The table lists the maximum atomic spin moment and gap between filled and empty levels of 9 point defects in crystals that contain oxygen, calculated with r2SCAN in VASP. Before these calculations, each structure was relaxed with PBEsol.

| crystal | crystal structure | defect | max. spin moment of an atom (μB) | gap between filled and empty levels (eV) |
|---|---|---|---|---|
| LaTaO4 | C2/c | La vacancy, cell of 23 atoms | 0.507 | 0.000 |
| Al2CuO4 | Imma | Cu-on-Al antisite (6-fold site), cell of 28 atoms | 0.830 | 0.000 |
| LaAuO2 | R-3m | 25% Ni | 0.898 | 0.000 |
| LiNbO2 | P6_3/mmc | Mo-doped, cell of 32 atoms | 0.449 | 0.000 |
| TiO2 | P2_1/c | Ti vacancy, cell of 23 atoms | 0.759 | 0.000 |
| InGaZnO4 | R3m | Zn vacancy, cell of 27 atoms | 0.447 | 0.132 |
| MgSe2O5 | Pbcn | In-doped, cell of 32 atoms | 0.259 | 0.624 |
| YTaO4 | P2/c | H-doped, cell of 24 atoms | 0.614 | 0.747 |
| In2PO5 | P-1 | N-doped, cell of 32 atoms | 0.211 | 0.810 |

Of these crystals, LaAuO2 with 25% Ni has the largest maximum atomic spin moment, at 0.898 μB, and N-doped In2PO5 the smallest maximum atomic spin moment, at 0.211 μB. The gap between filled and empty levels mostly falls as the maximum atomic spin moment rises, being smaller in crystals whose maximum atomic spin moment is larger. The tendency fails for H-doped YTaO4 compared with Mo-doped LiNbO2: maximum atomic spin moment 0.614 μB against 0.449 μB, yet gap between filled and empty levels 0.747 eV against 0.000 eV, so its gap between filled and empty levels is larger despite its larger maximum atomic spin moment.